# Values of minimum direct gap, effective electron mass and effective hole mass in crystals that contain oxygen

Using FLEUR and PBEsol, we obtained the minimum direct gap, effective electron mass and effective hole mass of 11 crystals that contain oxygen, listed in the table that follows. The geometries used throughout were relaxed beforehand with PBE, a different method from the one used for the properties. The mean atomic mass in the table is not a calculated quantity. It follows directly from the chemical formula.

```
crystal    structure  minimum direct gap (eV)  electron mass (mₑ)  mean atomic mass (u)  hole mass (mₑ)
HfGeO4          Cmmm                     1.44                0.32                 52.52           1.715
LaLuAl2O6      I-42m                     3.77                0.73                 46.38           1.109
LaScO3          P3m1                     3.60                1.02                 46.37           1.838
LuTlO2          R-3m                     1.40                0.61                102.84           0.529
LuAgO2          R-3m                     1.44                0.23                 78.71           1.142
TaNbAg2O6        R-3                     1.58                0.44                 58.56           1.831
LuScAl2O6      P-3m1                     3.99                0.40                 36.99           1.185
Si3SnO8         Immm                     3.20                0.33                 27.58           1.387
GaInO3      P6_3/mmc                     1.45                0.17                 46.51           1.599
NaBiO2          R-3m                     1.49                0.33                 65.99           2.533
Mg4CdO5         Immm                     2.60                0.30                 28.96           1.776
```

At the top end of the minimum direct gap values sits LuScAl2O6 with 3.99 eV. At the bottom end is LuTlO2 with 1.40 eV. The minimum direct gap and the mean atomic mass largely run against each other here: a larger minimum direct gap usually comes with a lower mean atomic mass. LaLuAl2O6 and Mg4CdO5 run against this pattern. LaLuAl2O6 has the larger minimum direct gap (3.77 eV vs. 2.60 eV), and still its mean atomic mass, 46.38 u, is higher than the 28.96 u found for Mg4CdO5.

The calculations do not establish that every crystal in this set can be made. Some exist only on paper.